Calculations with PBE in Quantum ESPRESSO 7.5 gave the ionisation energy, band gap and electron affinity of 6 films that contain nitrogen, which are collected in this table. The geometries used here came from an earlier relaxation with PBEsol.

\begin{tabular}{lrrrrr}
\hline
crystal & crystal structure & film & ionisation energy (eV) & band gap (eV) & electron affinity (eV) \\
\hline
YSc2N3(110) & I4/mmm & 4.6 Å & 2.88 & 0.369 & 2.515 \\
LuN(001) & rock salt & 9.4 Å & 3.22 & 0.260 & 2.964 \\
YAlN2(11-20) & P3m1 & 6.9 Å & 3.55 & 1.614 & 1.938 \\
Sc2AlN3(100) & C2/m & 9.2 Å & 4.06 & 0.831 & 3.225 \\
GaAlN2(110) & P4/mmm & 4.1 Å & 4.38 & 1.137 & 3.248 \\
TaNO(001) & P2\_1/c & 10.2 Å & 6.90 & 1.850 & 5.052 \\
\hline
\end{tabular}

Where the ionisation energy was higher, the band gap was usually larger too. One counterexample was LuN(001), whose ionisation energy of 3.22 eV was higher than that of YSc2N3(110), at 2.88 eV. Its band gap, 0.260 eV, was nevertheless smaller than the 0.369 eV found for YSc2N3(110). Of the crystals in the table, TaNO(001) had the largest band gap, at 1.850 eV, and LuN(001) the smallest, at 0.260 eV.